# Calculated Fermi velocities of crystals that contain tantalum

For 14 crystals that contain tantalum I calculated the Fermi velocities with MS2, using VASP 6.6.1, and the following table sets out the results. For the structures I relied on a prior relaxation with PBE, a separate method from the one behind these numbers. The mean atomic mass in the table is not a result of the calculations. It follows directly from the formula.

```
crystal   structure  mean Fermi velocity (×10⁵ m/s)  mean atomic mass (u)
TaAlSiC         R3m                           6.459                  62.0
TaVC2          R-3m                           5.037                  64.0
TaVSiC          R3m                           3.525                  68.0
TiTaSi2        Immm                           5.665                  71.2
TaNbC2         Imm2                           3.169                  74.5
TaMoN2        P-6m2                           4.547                  76.2
TaNbP2         Imm2                           3.893                  84.0
TaNbAsP        Imm2                           3.319                  94.9
TaN       rock salt                          10.170                  97.5
TaNbSbAs       Imm2                           3.773                 117.6
TaNbBiAs       Imm2                           3.955                 139.4
TaRu         P4/mmm                           4.910                 141.0
TaSn          P-3m1                           3.758                 149.8
TaW2           Fmmm                           7.511                 182.9
```

If there is a connection between mean atomic mass and Fermi velocity in these crystals, the table does not show it clearly. The Fermi velocity ranges from 3.169 ×10⁵ m/s for TaNbC2 up to 10.170 ×10⁵ m/s for TaN. Of the crystals in the table, 5 contain niobium. Their mean Fermi velocity is 3.622 ×10⁵ m/s, against 5.731 ×10⁵ m/s for the remaining ones.